### Crystals of space group R-3c that contain fluorine: calculated lattice parameter c and mean nearest-neighbour distance

Using UPET, we computed the lattice parameter c and mean nearest-neighbour distance of 8 crystals of space group R-3c that contain fluorine at the PET-MAD-S 1.6 level. The results are listed in the table.

| crystal | c (Å) | mean nearest-neighbour distance (Å) |
|---|---|---|
| RhF3 | 13.63 | 1.9819 |
| ScF3 | 13.94 | 2.0157 |
| IrF3 | 14.02 | 2.0133 |
| GaF3 | 13.14 | 1.8910 |
| Na2F3 | 13.21 | 2.2339 |
| InF3 | 14.72 | 2.0791 |
| CsSrF3 | 16.39 | 2.5364 |
| AlF3 | 12.51 | 1.8047 |

A larger lattice parameter c is, for most of the crystals, accompanied by a larger mean nearest-neighbour distance. Comparing IrF3 and Na2F3 shows a deviation from this behaviour, since IrF3 combines a larger lattice parameter c (14.02 Å against 13.21 Å) with a mean nearest-neighbour distance that is smaller (2.0133 Å against 2.2339 Å). Along the series AlF3 12.51 Å, GaF3 13.14 Å, InF3 14.72 Å, in which a single element is replaced by the next member down its group, the lattice parameter c increases at every step. Values of the lattice parameter c span the interval between 12.51 Å, found for AlF3, and 16.39 Å, found for CsSrF3.